This table covers 7 crystals that contain sodium. Listed are elastic constant C44 and Poisson's ratio, calculated at the vdW-DF-cx level with SIESTA. Mean atomic mass is taken from the formula and is not an output of the calculations.

| crystal | structure | mean atomic mass (u) | C44 (GPa) | Poisson's ratio |
|---|---|---|---|---|
| NaLi2P | Heusler | 16.96 | 31.83 | 0.1974 |
| NaF | rock salt | 20.99 | 25.82 | 0.2082 |
| NaLi2As | Heusler | 27.95 | 23.89 | 0.2071 |
| Rb2NaYF6 | Fm-3m | 39.68 | 17.93 | 0.2454 |
| Cs2NaYF6 | Fm-3m | 49.17 | 17.99 | 0.2468 |
| NaBr | rock salt | 51.45 | 8.57 | 0.2537 |
| KNaAl2Te4 | I422 | 78.31 | 15.51 | 0.2483 |

The table shows a tendency for Poisson's ratio to be lower where elastic constant C44 is higher. Compare NaF and NaLi2As: NaF has the higher elastic constant C44 (25.82 GPa, 23.89 GPa), yet its Poisson's ratio of 0.2082 is higher than that of NaLi2As, 0.2071. The highest Poisson's ratio in the table belongs to NaBr at 0.2537, the lowest to NaLi2P at 0.1974.